For 6 crystals of two elements, the formation energy, mean nearest-neighbour distance and minimum direct gap were computed at the MS-PBEl level with VASP 6.6.1. The table gives the results.

```
crystal    structure  formation energy (eV/atom)  mean nearest-neighbour distance (Å)  minimum direct gap (eV)
Si5Ge7            Pm                       0.019                               2.3997                      0.9
BAs         wurtzite                      -0.085                               2.0755                      2.5
BAs      zinc blende                      -0.095                               2.0808                      3.7
CaF2            Pnnm                      -3.811                               2.2951                      7.4
CaF2          rutile                      -3.811                               2.2948                      7.4
CaF2        fluorite                      -3.852                               2.4007                      8.0
```

Crystals that contain calcium (3 in the table) reach a mean formation energy of -3.825 eV/atom, compared with -0.054 eV/atom for the rest.